Computed volume per atom, density, minimum direct gap and formation energy for a set of crystals that contain scandium

We calculated the volume per atom, density, minimum direct gap and formation energy of 6 crystals that contain scandium with MS0, using VASP 6.6.1, and collect the results in the table below.

| crystal | volume per atom (Å³) | density (g/cm³) | minimum direct gap (eV) | formation energy (eV/atom) |
|---|---|---|---|---|
| RbScO2 (P6_3/mmc) | 16.8 | 4.02 | 1.818 | −2.615 |
| ScGaO3 (R-3c) | 10.4 | 5.20 | 4.295 | −2.718 |
| CuScO2 (P6_3/mmc) | 13.0 | 4.50 | 2.534 | −2.554 |
| LiScO2 (P6_3/mmc) | 12.5 | 2.78 | 4.410 | −3.078 |
| Sc2AgAsSe2 (I-4m2) | 28.1 | 4.24 | 1.947 | −1.021 |
| ScAuO2 (P6_3/mmc) | 14.0 | 8.15 | 2.074 | −2.388 |

The volume per atom ranges from 10.4 Å³ for ScGaO3 to 28.1 Å³ for Sc2AgAsSe2. For the majority of entries, a crystal whose minimum direct gap is larger than that of another has a smaller volume per atom. For LiScO2 and ScGaO3 the trend is reversed: LiScO2 has the larger minimum direct gap of the two (4.410 eV against 4.295 eV), while its volume per atom is larger (12.5 Å³ against 10.4 Å³).